### Computed electron affinity, ionisation energy and band gap of films with (001) faces

The following 6 films with (001) faces were calculated with WC in PySCF 2.15.1. The table gives their electron affinity, ionisation energy and band gap. Geometries come from a prior relaxation with PBEsol.

| crystal | crystal structure | film | electron affinity (eV) | ionisation energy (eV) | band gap (eV) |
|---|---|---|---|---|---|
| KH(001) | – | 11 Å, K at the surface | 0.70 | 4.005 | 3.309 |
| BaSe(001) | rock salt | 6.6 Å | 2.14 | 4.231 | 2.090 |
| CsKH2(001) | – | 11 Å, Cs at the surface | 0.40 | 1.856 | 1.460 |
| PbTe(001) | rock salt | 16.1 Å | 3.85 | 4.535 | 0.681 |
| SnTe(001) | rock salt | 9.4 Å | 3.98 | 4.195 | 0.220 |
| Rh4SbAs3Te4(001) | – | 12 Å, Sb at the surface | 4.65 | 4.859 | 0.207 |

Of the crystals in the table, Rh4SbAs3Te4(001) has the highest ionisation energy, at 4.859 eV, and CsKH2(001) has the lowest ionisation energy, at 1.856 eV. The electron affinity mostly increases along with the ionisation energy, with some exceptions. The tendency does not hold for BaSe(001) and SnTe(001). Although BaSe(001) has a higher ionisation energy (4.231 eV against 4.195 eV), its electron affinity is smaller (2.14 eV against 3.98 eV).